The table lists the formation energy, volume per atom and density of 12 crystals of space group P3m1, as calculated with rev-vdW-DF2 in VASP. The column of mean atomic mass is taken from the formulae and does not depend on the calculations. Some of these crystals exist only on paper, and calculations of this kind do not reveal whether all of them can be made.

| crystal | formation energy (eV/atom) | volume per atom (Å³) | mean atomic mass (u) | density (g/cm³) |
|---|---|---|---|---|
| GeSnPb2C2 | 1.04 | 22.372 | 105 | 7.8 |
| Mo3Ge2Sn3C4 | 0.56 | 16.676 | 70 | 6.9 |
| Ti3Se5S | -1.21 | 20.993 | 63 | 5.0 |
| Ti5Ge3Sn3C5 | 0.28 | 17.367 | 55 | 5.2 |
| CdBi2Sb2Te7 | -0.20 | 32.717 | 139 | 7.1 |
| PbAs2Se5C | 0.34 | 21.941 | 85 | 6.4 |
| V3WTe2Se6 | -0.56 | 21.440 | 89 | 6.9 |
| SiGeSn3C3 | 0.43 | 17.238 | 62 | 5.9 |
| AlInBN3 | -0.12 | 10.282 | 32 | 5.2 |
| NbWSeS3 | -0.98 | 19.219 | 75 | 6.5 |
| GaIn3Te2Se2 | -0.35 | 31.783 | 103 | 5.4 |
| ZrPt3Te3Se5 | -0.60 | 23.711 | 121 | 8.5 |

- With 32.717 Å³, the volume per atom of CdBi2Sb2Te7 is the largest in the table. That of AlInBN3, 10.282 Å³, is the smallest.
- As a rule, crystals whose volume per atom is larger also have a higher mean atomic mass.
- The tendency is not followed by Ti5Ge3Sn3C5 and Mo3Ge2Sn3C4. Although the volume per atom of Ti5Ge3Sn3C5 is larger (17.367 Å³ against 16.676 Å³), its mean atomic mass is lower than that of Mo3Ge2Sn3C4 (55 u against 70 u).
- Crystals that contain tellurium, 4 in number, average 27.413 Å³ in volume per atom, while the remaining crystals average 18.261 Å³.